Calculations with SevenNet-0 in SevenNet were carried out for 13 point defects in crystals that contain hafnium. The table gives the resulting substitution energy, distance to the site's neighbours and change in volume per atom.

| crystal | crystal structure | defect | substitution energy (eV) | mean distance to neighbours (Å) | change in volume (%) |
|---|---|---|---|---|---|
| ZrHf3O8 | Pmm2 | Cl-doped, cell of 24 atoms | 4.046 | 2.6588 | 7.13 |
| Hf3O | R-3c | Se-doped, cell of 32 atoms | 4.104 | 2.4627 | 3.26 |
| ZrHfO4 | P-4m2 | Bi-doped, cell of 24 atoms | 7.215 | 2.2683 | 2.86 |
| ZrHfN2 | P-6m2 | P-doped, cell of 36 atoms | 2.859 | 2.4510 | 2.76 |
| HfTi2N3 | I4/mmm | B-doped, cell of 30 atoms | 2.880 | 2.2527 | 1.75 |
| HfSiO4 | F-43m | Ag-doped, cell of 24 atoms | 11.672 | 1.9888 | 1.42 |
| Hf6O | P-31c | P-doped, cell of 42 atoms | 4.236 | 2.5617 | 1.27 |
| SrHfO3 | I4/mcm | F-doped, cell of 30 atoms | 1.032 | 2.2483 | 1.25 |
| Hf2SiC | Imm2 | B-doped, cell of 32 atoms | -0.629 | 2.0490 | 0.88 |
| HfTaC2 | P4/mmm | F-doped, cell of 32 atoms | -2.049 | 2.4487 | 0.58 |
| Zr3HfN4 | Pmmm | O-doped, cell of 32 atoms | -1.223 | 2.3940 | 0.28 |
| Hf4CN3 | R-3m | O-doped, cell of 32 atoms | -1.208 | 2.3522 | 0.10 |
| Hf2Ge | I4/mcm | Nb-doped, cell of 24 atoms | 0.349 | 3.1917 | -0.78 |

The substitution energy ranges from -2.049 eV for F-doped HfTaC2 to 11.672 eV for Ag-doped HfSiO4. In most cases, a crystal with a higher substitution energy also has a larger change in volume per atom. Ag-doped HfSiO4 and Cl-doped ZrHf3O8 run against this tendency. Ag-doped HfSiO4 has the higher substitution energy of the two (11.672 eV against 4.046 eV), yet its change in volume per atom is smaller (1.42 % against 7.13 %). For the 6 entries that contain oxygen, the substitution energy averages 5.384 eV. The remaining entries average 0.140 eV. Cl-doped ZrHf3O8 and Se-doped Hf3O have nearly the same substitution energy (4.046 eV and 4.104 eV) but clearly different values of the change in volume per atom (7.13 % and 3.26 %).